We calculated the work function and density of states near the Fermi level of 8 films that contain germanium. The method was r2SCAN, and the program was VASP. We did not relax the structures again. They had been relaxed with PBEsol before.

<table>
<tr><th>crystal</th><th>crystal structure</th><th>film</th><th>work function (eV)</th><th>DOS within 0.2 eV of the Fermi level (states/eV per atom)</th></tr>
<tr><td>Hf2Si3Ge(100)</td><td>C2</td><td>4.4 Å</td><td>4.15</td><td>0.5</td></tr>
<tr><td>YCo2Ge2(100)</td><td>I4/mmm</td><td>7.8 Å</td><td>4.26</td><td>0.8</td></tr>
<tr><td>TaW2Si4Ge2(010)</td><td>Cm</td><td>6.9 Å</td><td>4.27</td><td>0.6</td></tr>
<tr><td>Ge3Sn3H2(10-10)</td><td>–</td><td>11 Å, H-capped, H at the surface</td><td>4.31</td><td>0.1</td></tr>
<tr><td>PdPtGe2(010)</td><td>Pmc2_1</td><td>18.5 Å</td><td>4.75</td><td>0.4</td></tr>
<tr><td>Pt2SiGe(100)</td><td>Pmma</td><td>9.8 Å</td><td>4.86</td><td>0.2</td></tr>
<tr><td>PdPtSiGe(010)</td><td>P2_1/m</td><td>3.6 Å</td><td>4.87</td><td>0.6</td></tr>
<tr><td>CoNiSiGe(110)</td><td>Pmm2</td><td>4.4 Å</td><td>4.88</td><td>0.8</td></tr>
</table>

The work function is largest for CoNiSiGe(110) (4.88 eV) and smallest for Hf2Si3Ge(100) (4.15 eV). For these crystals, the work function and the density of states near the Fermi level do not seem to be related. Group the crystals that contain platinum. There are 3 of them, with a mean work function of 4.83 eV. The others average 4.37 eV.